For this part of the report we calculated the static permittivity and band gap of 12 crystals that contain selenium using r2SCAN in the unnamed plane-wave code, and the results are collected in the table.

```
crystal            static relative permittivity  band gap (eV)
MgCdSeS (Cm)                               7.83            2.1
LiGaSe2 (I-42d)                            8.04            2.7
Ge2SeS3 (C2)                               8.33            2.6
ZnBeSe2 (P-4m2)                            8.62            3.0
Ca3MgSe4 (Imm2)                            9.10            2.6
Zn3Be3Te4Se2 (P1)                          9.30            2.4
ZnBeTeSe (P1)                              9.33            2.2
In2Se2S (P1)                              12.30            1.7
NaYSe2 (R-3m)                             12.78            2.3
Mg3SeS2 (Cmcm)                            14.12            3.7
Mg6Se5S (P-62m)                           14.78            3.2
LaLuSe3 (Pnma)                            19.50            2.2
```

Looking at the static permittivity, the two ends are LaLuSe3 (19.50) and MgCdSeS (7.83). Knowing the band gap of a crystal in this table does not tell us much about its static permittivity.